## Results for gallium-doped crystals that contain oxygen: substitution energy and change in volume per atom

The following table gives the substitution energy and change in volume per atom of 13 gallium-doped crystals that contain oxygen. Every value in it was calculated with r2SCAN in VASP 6.6.1.

```
crystal     crystal structure                      defect  substitution energy (eV)  change in volume (%)
SiCO4                    P2_1  Ga-doped, cell of 24 atoms                     -1.54                  15.1
BeO                  P4_2/mnm  Ga-doped, cell of 32 atoms                      6.56                   5.9
MgO                 rock salt  Ga-doped, cell of 32 atoms                      5.19                   2.2
ZnGeO3                    R3c  Ga-doped, cell of 40 atoms                      0.70                   2.0
MgZnO2                   P3m1  Ga-doped, cell of 36 atoms                      0.42                   0.8
ZnAg2SiO4                  Pc  Ga-doped, cell of 32 atoms                      4.95                   0.8
ScAlO3                    R32  Ga-doped, cell of 40 atoms                      3.02                   0.8
BaAl2Sb2O7                R32  Ga-doped, cell of 48 atoms                      3.25                   0.6
Ba2ZnGe2O7            P-42_1m  Ga-doped, cell of 24 atoms                      2.18                   0.5
TiO2                    Fd-3m  Ga-doped, cell of 24 atoms                      6.62                   0.1
RuO2                 P4_2/mnm  Ga-doped, cell of 24 atoms                     -1.42                  -0.3
LiNbO3                    R3c  Ga-doped, cell of 40 atoms                      8.13                  -0.5
PbO2                 P4_2/mnm  Ga-doped, cell of 24 atoms                     -0.36                  -3.3
```

Knowing the change in volume per atom of a crystal in this table tells us little about its substitution energy. Of the crystals in the table, Ga-doped SiCO4 has the largest change in volume per atom (15.1 %) and Ga-doped PbO2 the smallest (-3.3 %).